Density of states near the Fermi level, density, lattice parameter a and Fermi velocity of crystals with the Heusler structure that contain silver

For 8 crystals with the Heusler structure that contain silver, we compute the density of states near the Fermi level, density, lattice parameter a and Fermi velocity with rSCAN, using VASP, and collect the results in the table below.

| crystal | DOS within 0.2 eV of the Fermi level (states/eV per atom) | density (g/cm³) | a (Å) | mean Fermi velocity (×10⁵ m/s) |
|---|---|---|---|---|
| MgCdAg2 | 0.3 | 8.0 | 6.6387 | 14.170 |
| LiInAg2 | 0.3 | 7.9 | 6.5751 | 13.029 |
| LiAlAg2 | 0.3 | 6.7 | 6.2867 | 12.712 |
| Al2NiAg | 0.2 | 6.6 | 6.0454 | 11.014 |
| MgInAg2 | 0.2 | 7.9 | 6.6886 | 14.372 |
| MgScAg2 | 0.6 | 6.3 | 6.7095 | 5.551 |
| LiGaAg2 | 0.3 | 7.8 | 6.2997 | 12.683 |
| MgZnAg2 | 0.3 | 7.7 | 6.4165 | 13.935 |

Crystals with a higher density tend to have a higher Fermi velocity as well. MgCdAg2 does not follow this trend. Its density is higher than that of MgInAg2 (8.0 g/cm³ against 7.9 g/cm³), but its Fermi velocity is lower (14.170 ×10⁵ m/s against 14.372 ×10⁵ m/s). Here only one element changes, each time to the one below it in the same group, and the density grows every time (LiAlAg2 6.7 g/cm³, LiGaAg2 7.8 g/cm³, LiInAg2 7.9 g/cm³).